The values in the table were not taken from experiment but calculated with CHGNet 0.3.0 in the chgnet package: they gave the mean nearest-neighbour distance and surface energy of 16 films that contain titanium.

```
crystal         crystal structure    film  mean nearest-neighbour distance (Å)  surface energy (J/m²)
TiGe2O6(001)                   C2  17.6 Å                               1.7659                  0.255
TiNbO4(010)                  Cmmm   6.8 Å                               1.9167                  0.312
ZrTiO4(100)                 I-4m2   7.8 Å                               1.9265                  0.528
Li2TiCoO4(010)               C2/m   5.9 Å                               1.9231                  0.679
TiSiGe(110)                  F222   6.3 Å                               2.4303                  0.679
SrTiO3(100)                I4/mcm   5.6 Å                               1.9776                  0.685
TiO2(001)                    Pnma   9.0 Å                               1.8612                  0.694
ZrTi4N5(001)                 I4/m   8.6 Å                               2.0767                  0.741
TiTaAl8(110)                 P2/m   7.6 Å                               2.6966                  0.910
TiSi2(100)                   Fddd   9.5 Å                               2.4997                  1.140
ZrTiN2(11-20)                R-3m   9.3 Å                               2.0921                  1.234
Ti4CuAg(110)               P4/mmm   4.1 Å                               2.7015                  1.309
TiPt8(001)                 I4/mmm   3.9 Å                               2.6745                  1.326
TiNi(010)                  P2_1/m   6.0 Å                               2.4798                  1.329
TiSi(100)                    Pnma   9.7 Å                               2.4501                  1.567
ZrTi2C3(10-10)              P-3m1   5.5 Å                               2.0409                  2.835
```

In this set, the surface energy ranged from 0.255 J/m² for TiGe2O6(001) to 2.835 J/m² for ZrTi2C3(10-10). On the whole, the surface energy was higher where the mean nearest-neighbour distance was larger. This did not hold for TiTaAl8(110) and ZrTi2C3(10-10). Although the mean nearest-neighbour distance was larger for TiTaAl8(110) (2.6966 Å) than for ZrTi2C3(10-10) (2.0409 Å), the surface energy of TiTaAl8(110) (0.910 J/m²) was lower than that of ZrTi2C3(10-10) (2.835 J/m²). For ZrTi4N5(001) and ZrTi2C3(10-10), the mean nearest-neighbour distance hardly differed (2.0767 Å against 2.0409 Å), yet the surface energy was 0.741 J/m² for the first and 2.835 J/m² for the second. Averaged over the 6 crystals that contain oxygen, the surface energy was 0.525 J/m². The remaining crystals averaged 1.307 J/m².